Below are mean nearest-neighbour distance and density of 12 crystals that contain tin. We calculated them with VASP at the PBEsol level.

```
crystal,mean nearest-neighbour distance (Å),density (g/cm³)
KLiSnN2 (P-4m2),2.243,3.77
SrSnSe3 (cubic perovskite),2.839,5.11
Hf2Si2GeSnN8 (Pm),1.847,6.26
GeSn3Te4 (R3m),2.958,6.43
V5SnN6 (C2/m),2.015,6.89
SnPb2S3 (P-3m1),2.913,6.96
GaSn4 (Ccce),2.885,7.04
BaPtSn (P-6m2),2.953,8.71
Nb3Sn (Pm-3n),2.705,9.09
Hg6Sn2TeSe7 (Pm),2.826,9.14
Au3Sn2Sb2 (Cm),2.840,10.97
AgAu2Sn2 (P3m1),2.786,11.30
```

Of all entries, AgAu2Sn2 has the highest density, 11.30 g/cm³. KLiSnN2 has the lowest one, 3.77 g/cm³. We see no clear pattern between mean nearest-neighbour distance and density in this set. Compare SrSnSe3 and Au3Sn2Sb2. The mean nearest-neighbour distance is almost equal (2.839 Å and 2.840 Å). The density is clearly different (5.11 g/cm³ and 10.97 g/cm³). 3 crystals in the table contain nitrogen. Their mean density is 5.64 g/cm³, compared with 8.31 g/cm³ for the remaining ones.